Below are the density, band gap and mean nearest-neighbour distance of 8 crystals that contain selenium, all calculated with PBE+D4 using VASP 6.6.1.

```json
[
  {"crystal": "Al2SeS", "structure": "P-3m1", "density (g/cm³)": 2.99, "band gap (eV)": 1.2, "mean nearest-neighbour distance (Å)": 2.381},
  {"crystal": "Ba4TeSe3", "structure": "Pm-3m", "density (g/cm³)": 5.04, "band gap (eV)": 1.8, "mean nearest-neighbour distance (Å)": 3.350},
  {"crystal": "Zn3SeS2", "structure": "C222", "density (g/cm³)": 5.07, "band gap (eV)": 1.1, "mean nearest-neighbour distance (Å)": 2.390},
  {"crystal": "Ba4Te3Se", "structure": "Pm-3m", "density (g/cm³)": 5.13, "band gap (eV)": 1.6, "mean nearest-neighbour distance (Å)": 3.446},
  {"crystal": "Zn2TeSe", "structure": "P-4m2", "density (g/cm³)": 5.51, "band gap (eV)": 1.0, "mean nearest-neighbour distance (Å)": 2.517},
  {"crystal": "CdSe", "structure": "zinc blende", "density (g/cm³)": 5.53, "band gap (eV)": 0.6, "mean nearest-neighbour distance (Å)": 2.652},
  {"crystal": "ZnSe", "structure": "NiAs type", "density (g/cm³)": 6.38, "band gap (eV)": 0.0, "mean nearest-neighbour distance (Å)": 2.658},
  {"crystal": "BiSe", "structure": "rock salt", "density (g/cm³)": 8.54, "band gap (eV)": 0.0, "mean nearest-neighbour distance (Å)": 3.036}
]
```

Crystals with a larger band gap mostly have a lower density. Ba4TeSe3 does not follow this: its band gap is larger than that of Al2SeS (1.8 eV against 1.2 eV), yet its density is higher (5.04 g/cm³ against 2.99 g/cm³). The highest density in the table belongs to BiSe (8.54 g/cm³), the lowest to Al2SeS (2.99 g/cm³).